## Effective electron mass and minimum direct gap for crystals of four elements

The following values are calculated, not measured: effective electron mass and minimum direct gap for 8 crystals of four elements, obtained with PBE+D4 in CP2K. Some of the crystals considered exist only on paper, and calculations of this type do not indicate which of them can be made.

| crystal | electron mass (mₑ) | minimum direct gap (eV) |
|---|---|---|
| GaB2SbN2 (Cm) | 0.16 | 0.48 |
| Sr2AlSbO6 (Fm-3m) | 0.26 | 1.43 |
| Al6Sb3AsP2 (Pmm2) | 0.27 | 0.87 |
| Na4SrTe2F2 (P4/mmm) | 0.38 | 0.73 |
| KLi6BiO6 (R-3m) | 0.49 | 1.45 |
| AgPH2O2 (C2/m) | 0.73 | 2.67 |
| Cs2CaH2Cl2 (P4/mmm) | 1.21 | 3.91 |
| Ba2H3NO6 (P-62m) | 3.89 | 2.70 |

As a rule, though not without exceptions, a larger effective electron mass goes together with a larger minimum direct gap in this table. An exception is Na4SrTe2F2: its effective electron mass (0.38 mₑ) is larger than that of Sr2AlSbO6 (0.26 mₑ), yet its minimum direct gap (0.73 eV) is smaller than that of Sr2AlSbO6 (1.43 eV). The largest minimum direct gap in the table belongs to Cs2CaH2Cl2 (3.91 eV), and the smallest to GaB2SbN2 (0.48 eV).